## Arsenic-doped crystals: change in volume per atom, substitution energy and distance to the site's neighbours

The change in volume per atom, substitution energy and distance to the site's neighbours of 8 arsenic-doped crystals follow. They were calculated with the unnamed plane-wave code, using r2SCAN+D3(BJ)-ATM.

\begin{tabular}{lrrrrr}
\hline
crystal & crystal structure & defect & change in volume (\%) & substitution energy (eV) & mean distance to neighbours (Å) \\
\hline
Cu3PSe4 & I-42m & As-doped, cell of 32 atoms & 1.1 & 0.2 & 2.4062 \\
AlAgSeS & R3m & As-doped, +3\% biaxial strain in the (0001) plane, cell of 28 atoms & 0.1 & 0.9 & 2.5275 \\
Mo2Te3Se & P3m1 & As-doped, cell of 24 atoms & -0.9 & 1.2 & 2.5299 \\
HgS & zinc blende & As-doped, cell of 54 atoms & 0.5 & 1.7 & 2.4921 \\
WSeS & P3m1 & As-doped, cell of 48 atoms & -0.1 & 2.0 & 2.5368 \\
Cd3SeS2 & P3m1 & As-doped, cell of 24 atoms & 0.9 & 2.5 & 2.5998 \\
TiO2 & Pnma & As-doped, cell of 24 atoms & 5.5 & 7.2 & 2.4833 \\
SiO2 & P4\_2/mnm & As-doped, cell of 24 atoms & 4.6 & 7.5 & 1.9196 \\
\hline
\end{tabular}

- There is a negative tendency. Where the distance to the site's neighbours is larger, the change in volume per atom is mostly smaller.
- An exception: As-doped Cd3SeS2 has a larger distance to the site's neighbours than As-doped AlAgSeS (2.5998 Å against 2.5275 Å). Its change in volume per atom is larger all the same (0.9 % against 0.1 %).
- A close distance to the site's neighbours does not imply a close change in volume per atom. For As-doped HgS the values are 2.4921 Å and 0.5 %. For As-doped TiO2 they are 2.4833 Å and 5.5 %.
- Of the crystals listed, 5 contain selenium. Mean distance to the site's neighbours: 2.5200 Å. Mean for the remainder: 2.2983 Å.

We treat neutral defects only. The reference for exchanged atoms is the pure elements.